**Volumes per atom of crystals of space group P-4m2 that contain antimony**

For this part of the report, 14 crystals of space group P-4m2 that contain antimony were calculated with PBE in VASP 6.6.1, and their volumes per atom are given in the table. No calculation was needed for the mean atomic mass, as it was obtained from the formula of each crystal.

```
crystal       mean atomic mass (u)  volume per atom (Å³)
B2SbP                           44                  14.8
Ti2Co2SbAs                      68                  15.9
AlBSb2                          70                  24.1
Mn4Si3Sb5                       76                  17.7
GaBSb2                          81                  23.8
In4SbP2N                        82                  25.5
In4SbAsP2                       90                  29.6
AlGaInSb3                       96                  32.2
Ga2In4Sb3As3                    99                  30.9
GaIn3Sb2As2                    101                  31.4
Ga6BiSb5                       103                  30.6
ZnSnSb2                        107                  32.7
Cd2AgAuSb2                     129                  24.9
In4BiSb3                       129                  37.5
```

When the crystals were compared, those with a higher mean atomic mass mostly also had a larger volume per atom. This did not hold for Cd2AgAuSb2 and AlGaInSb3. The mean atomic mass of Cd2AgAuSb2 was higher, 129 u against 96 u, yet its volume per atom was smaller, 24.9 Å³ against 32.2 Å³. In4BiSb3 had the largest volume per atom of all the crystals, 37.5 Å³, whereas the volume per atom of B2SbP was the smallest, 14.8 Å³.